### Band gap and mean nearest-neighbour distance for crystals that contain oxygen

The table holds calculated band gap and mean nearest-neighbour distance. It covers 11 crystals that contain oxygen. The method is LDA, and the program is CP2K.

| crystal | structure | band gap (eV) | mean nearest-neighbour distance (Å) |
|---|---|---|---|
| ZrSi3O8 | P3m1 | 4.6 | 1.629 |
| Sc4CCl4O | P2/m | 0.0 | 2.348 |
| Sc2O3 | R-3c | 4.2 | 2.039 |
| TiO2 | P4_2/nmc | 2.3 | 1.880 |
| TiAl2O5 | Cmcm | 3.0 | 1.838 |
| MgCdGe2O6 | R3 | 2.6 | 1.909 |
| FeO | rock salt | 0.0 | 2.096 |
| ZrSi3O8 | Cmmm | 2.7 | 1.801 |
| Zn3CdS2O2 | Amm2 | 0.8 | 2.065 |
| BiIO | P4/nmm | 1.4 | 2.672 |
| ZrTiSn2O6 | Fm-3m | 1.7 | 2.118 |

Crystals with a larger band gap mostly have a smaller mean nearest-neighbour distance. BiIO and FeO run against this tendency. The band gap of BiIO is larger, at 1.4 eV against 0.0 eV. Yet its mean nearest-neighbour distance is larger, at 2.672 Å against 2.096 Å. The mean nearest-neighbour distance ranges from 1.629 Å for ZrSi3O8 (P3m1) to 2.672 Å for BiIO.